The table below gives the density, formation energy and density of states near the Fermi level for 18 crystals of three elements. All values were obtained from r2SCAN calculations carried out in VASP.

```
crystal           structure  density (g/cm³)  formation energy (eV/atom)  DOS within 0.2 eV of the Fermi level (states/eV per atom)
Ta6PtRh              P4/mmm             16.7                       -0.18                                                        0.8
Hf3GaN2                Immm             12.3                       -1.17                                                        0.3
TaNbP2                P-6m2              8.8                       -1.05                                                        0.2
InAu2Sb3               Imm2              8.6                       -0.03                                                        0.4
NbMoC                P4/nmm              8.5                       -0.48                                                        0.5
In3Cu3Sn2              P4mm              8.0                        0.16                                                        0.4
NdGaO3     cubic perovskite              7.7                       -2.75                                                        1.5
InAuSb2                P3m1              7.3                        0.02                                                        0.5
IrMoO5                 Amm2              6.7                       -1.41                                                        0.2
MgIn2O4              I4/mmm              6.6                       -1.74                                                        0.1
Ge4SnC                 P3m1              5.5                        0.54                                                        0.1
SrNi3O4              P4/mmm              5.2                       -1.48                                                        0.4
ScNbH2                 Pmmm              5.0                       -0.37                                                        0.4
Ti3VSi4                  Pm              4.5                       -0.69                                                        0.5
Al3AsSe3                R3m              4.0                       -0.03                                                        0.5
Na6HgSn2               C2/m              3.7                       -0.26                                                        0.1
BaZrAl8                C2/m              3.6                       -0.16                                                        0.3
Li2CrSe2              P-4m2              3.5                       -1.03                                                        0.4
```

With a formation energy of 0.54 eV/atom, Ge4SnC stands at the upper end of the range, while NdGaO3, at -2.75 eV/atom, marks the lower end. No systematic correlation between the density and the formation energy is apparent in these data. Averaged over the 4 crystals that contain oxygen, the formation energy is -1.84 eV/atom, against -0.34 eV/atom for the others.